### Minimum optical phonon frequency and maximum zone-centre phonon frequency without LO shift of crystals that contain gallium

This table holds calculated minimum optical phonon frequency and maximum zone-centre phonon frequency without LO shift of 8 crystals that contain gallium. Method: PET-OMat-S, program: UPET 0.3.1.

```
crystal,min. optical phonon at Γ (cm⁻¹),"max. phonon at Γ, no LO shift (cm⁻¹)"
YGa2N3 (C2/c),-196.88,630.8
HfMnGa2 (Cmmm),69.30,213.8
AlGaPt (R-3m),58.86,272.4
YScGaN3 (Imm2),-171.30,567.6
GaIn2As2N (P3m1),18.09,528.7
Ga4As3P (P-43m),72.93,320.4
ZrGaAu (half-Heusler),160.21,188.2
AlGaBi4Sb6 (Pm),-29.09,252.2
```

The highest minimum optical phonon frequency belongs to ZrGaAu (160.21 cm⁻¹), the lowest to YGa2N3 (−196.88 cm⁻¹). The maximum zone-centre phonon frequency without LO shift and the minimum optical phonon frequency tend to move in opposite directions: a higher maximum zone-centre phonon frequency without LO shift mostly comes with a lower minimum optical phonon frequency. The trend fails for Ga4As3P against AlGaBi4Sb6. Maximum zone-centre phonon frequency without LO shift: 320.4 cm⁻¹ and 252.2 cm⁻¹. Minimum optical phonon frequency: 72.93 cm⁻¹ and −29.09 cm⁻¹. So Ga4As3P has the higher maximum zone-centre phonon frequency without LO shift, yet its minimum optical phonon frequency is higher. Split by whether they contain nitrogen, the crystals give mean minimum optical phonon frequency values of −116.70 cm⁻¹ (3 crystals) and 66.44 cm⁻¹ (the rest). Imaginary phonon frequencies appear in the table with a minus sign. Their presence means the structure cannot be stable in this form.